## Crystals of space group P6_3mc: band gap and elastic constant C11

This table contains 10 crystals of space group P6_3mc. Their band gap and elastic constant C11 were computed with r2SCAN in the unnamed plane-wave code. The mean atomic mass listed in the table is obtained from the formula alone.

| crystal | band gap (eV) | C11 (GPa) | mean atomic mass (u) |
|---|---|---|---|
| Zn2HgTe3 | 0.686 | 71.4 | 119.02 |
| NaHgP | 0.000 | 96.9 | 84.85 |
| Ga2InAs3 | 0.295 | 119.2 | 79.84 |
| Ga2InP3 | 1.291 | 143.2 | 57.86 |
| Zn2CdS3 | 2.040 | 103.9 | 56.56 |
| AlGaInP3 | 1.407 | 144.0 | 50.74 |
| Ga2InN3 | 0.941 | 287.4 | 49.38 |
| Zn2CdO3 | 0.545 | 165.3 | 48.53 |
| MoSiC2 | 0.000 | 386.2 | 37.01 |
| MgZn2O3 | 1.882 | 208.7 | 33.84 |

A higher mean atomic mass is in general accompanied by a lower elastic constant C11. An exception is formed by Ga2InAs3 and Zn2CdS3: Ga2InAs3 has the higher mean atomic mass (79.84 u against 56.56 u), yet its elastic constant C11 is higher (119.2 GPa against 103.9 GPa). The elastic constant C11 ranges from 71.4 GPa for Zn2HgTe3 to 386.2 GPa for MoSiC2.